Table of band gaps for crystals of three elements

Here are 18 crystals of three elements with their band gaps, calculated with WC using ABINIT 10.8.3. Before these calculations, I relaxed the structures with r2SCAN. As for the mean atomic mass, that is taken from the formula rather than calculated.

```
crystal    structure  mean atomic mass (u)  band gap (eV)
PtIrW2          Pmm2                   189           0.00
TiTaMo2      Heusler                   105           0.00
TiTaCu2      Heusler                    89           0.00
RbAgO         I4/mmm                    70           1.44
Na2Hf3Cl8        R3m                    67           0.31
CuInS2         P-4m2                    61           0.00
WGeO4         P4/mmm                    53           0.00
ZnSnN2        Pna2_1                    53           0.18
ZnSnN2        Pmn2_1                    53           0.00
Zr2CN         P4/mmm                    52           0.00
GaInO3           R3m                    47           0.44
Al2InP3         P3m1                    44           1.17
MoSiC2          P3m1                    37           0.00
YScO3         P2_1/m                    36           4.09
Al2GaP3        I-4m2                    36           1.46
V2ZnO6          C2/m                    29           2.22
CaTiO3          Amm2                    27           2.27
CaTiO3          P4mm                    27           2.19
```

- A mean band gap of 1.81 eV holds for the 7 crystals that contain oxygen, compared with 0.28 eV for the others.
- Broadly speaking, a crystal with a higher mean atomic mass has a smaller band gap, but the pattern is not strict.
- Compare RbAgO with MoSiC2. The mean atomic mass of RbAgO is higher (70 u against 37 u), and still its band gap of 1.44 eV is larger than that of MoSiC2, which is 0.00 eV.